The product of resistivity and mean free path, density of states near the Fermi level, Drude plasma energy and volume per atom given here for 7 crystals of space group Immm are results of PBEsol calculations run in VASP.

| crystal | resistivity × mean free path (×10⁻¹⁶ Ω m²) | DOS within 0.2 eV of the Fermi level (states/eV per atom) | Drude plasma energy (eV) | volume per atom (Å³) |
|---|---|---|---|---|
| VNi2 | 6.649 | 0.85 | 5.38 | 11.0 |
| Hf2TiN3 | 7.276 | 0.37 | 7.47 | 10.7 |
| AlCo2Rh | 8.632 | 1.02 | 4.78 | 11.9 |
| AlCo2Ir | 8.918 | 1.05 | 4.37 | 12.1 |
| Ti2TaC3 | 10.661 | 0.27 | 5.55 | 10.3 |
| Hf2TaC3 | 12.042 | 0.23 | 5.69 | 11.7 |
| TiPd2 | 12.569 | 0.56 | 4.34 | 14.8 |

Of all entries, TiPd2 has the largest volume per atom (14.8 Å³) and Ti2TaC3 the smallest volume per atom (10.3 Å³). The volume per atom tends to fall as the Drude plasma energy rises across the table. An exception appears when Hf2TiN3 is compared with Ti2TaC3. With a Drude plasma energy of 7.47 eV against 5.55 eV, Hf2TiN3 has the higher Drude plasma energy, while its volume per atom (10.7 Å³) is larger than that of Ti2TaC3 (10.3 Å³).